For 15 crystals that contain germanium we ran rigid-ion Morse calculations in LAMMPS. The table shows the resulting density and mean nearest-neighbour distance. The mean atomic mass does not come out of the calculations but follows from the chemical formula.

| crystal | density (g/cm³) | mean nearest-neighbour distance (Å) | mean atomic mass (u) |
|---|---|---|---|
| Si2GeSnO8 (C2) | 3.10 | 1.6557 | 31.3 |
| ZrSi2GeO8 (I-4) | 4.88 | 1.7007 | 29.0 |
| Ge2SnO6 (C222) | 3.46 | 1.7357 | 40.0 |
| MgGe2O5 (P-1) | 4.93 | 1.8000 | 31.2 |
| MgZn3Ge2O8 (R-3m) | 5.78 | 1.8362 | 35.3 |
| SiGe3O8 (Cmmm) | 5.66 | 1.8590 | 31.2 |
| Ti2SiGeO8 (Immm) | 4.65 | 1.8675 | 27.0 |
| GeSnO4 (Pnc2) | 6.65 | 1.8690 | 42.6 |
| Zr2SiGeO8 (Cmmm) | 5.28 | 1.8771 | 34.3 |
| SiGe3Sn4O16 (Pmm2) | 6.40 | 1.8967 | 40.7 |
| MgCoGeO4 (Imma) | 4.97 | 1.9162 | 31.4 |
| SiGeSn6O16 (Immm) | 6.64 | 1.9438 | 44.5 |
| GeSn3O8 (C2/m) | 6.83 | 1.9574 | 46.4 |
| GeSn3O8 (Pmm2) | 6.81 | 1.9678 | 46.4 |
| Sr2SiGeO6 (Fm-3m) | 5.70 | 2.0331 | 37.2 |

If you compare pairs of crystals, the one with the higher density mostly also has the larger mean nearest-neighbour distance. Not every pair follows this. For MgZn3Ge2O8 the density is 5.78 g/cm³ and the mean nearest-neighbour distance is 1.8362 Å. For MgCoGeO4 they are 4.97 g/cm³ and 1.9162 Å. So the higher density here comes with the smaller mean nearest-neighbour distance. Sr2SiGeO6 comes out on top in mean nearest-neighbour distance, at 2.0331 Å, while Si2GeSnO8 sits at the bottom with 1.6557 Å.